Lattice parameter a and Young's modulus across a set of crystals of the Cu3Au type

The table lists 12 crystals of the Cu3Au type together with their lattice parameter a and Young's modulus, as calculated with MACE-MPA-0 in MACE 0.3.16.

```
crystal,a (Å),Young's modulus (GPa)
Al3Pt,3.89,73
NiTc3,3.78,314
InPt3,4.06,161
LiPt3,3.86,203
Fe3Pd,3.73,108
TaAg3,4.17,91
Cs3Sr,7.27,4
GdPt3,4.16,183
Ni3Pd,3.65,230
Au3Pt,4.11,89
Li3Cd,4.19,27
Fe3Pt,3.74,131
```

On the whole, the Young's modulus goes down as the lattice parameter a goes up, although some crystals may not fit the trend. Compare LiPt3 with Fe3Pd. The lattice parameter a is larger for LiPt3 (3.86 Å against 3.73 Å), but the Young's modulus of LiPt3 is higher (203 GPa against 108 GPa). Al3Pt and GdPt3 break the tendency too, since GdPt3 reaches the larger lattice parameter a (4.16 Å against 3.89 Å) but ends up with the higher Young's modulus (183 GPa against 73 GPa). None of the other crystals reaches the Young's modulus of NiTc3, which is 314 GPa, and none goes below that of Cs3Sr, which is 4 GPa. Al3Pt and LiPt3 have almost the same lattice parameter a (3.89 Å and 3.86 Å), but their Young's modulus differs clearly, 73 GPa against 203 GPa.